## Calculated elastic constant C13 and elastic constant C33 for crystals of space group P-3m1

The table below gives the elastic constant C13 and elastic constant C33 of 11 crystals of space group P-3m1, as calculated with PET-OMat-S in UPET 0.3.1.

```
crystal       C13 (GPa)  C33 (GPa)
TiTaN2            218.2        549
ZrTaC2            153.5        467
TiCrN2            145.8        337
Nb2SiN3           141.0        536
Zr2VCN2           138.2        419
Cd3Ag2Au3Pd4       69.5        189
Zr4In2CN           62.7        209
GeSn2S3            46.3         81
CuAgSn2            43.7         88
SnPb2Se3           36.0         62
MgSb2C2            -0.7          6
```

A tendency can be seen for the elastic constant C33 to be higher where the elastic constant C13 is higher. Against this tendency, ZrTaC2 has a higher elastic constant C13 than Nb2SiN3 (153.5 GPa against 141.0 GPa) and still a lower elastic constant C33 (467 GPa against 536 GPa). The mean elastic constant C13 is 141.2 GPa among the 5 crystals that contain nitrogen and 58.0 GPa among the others.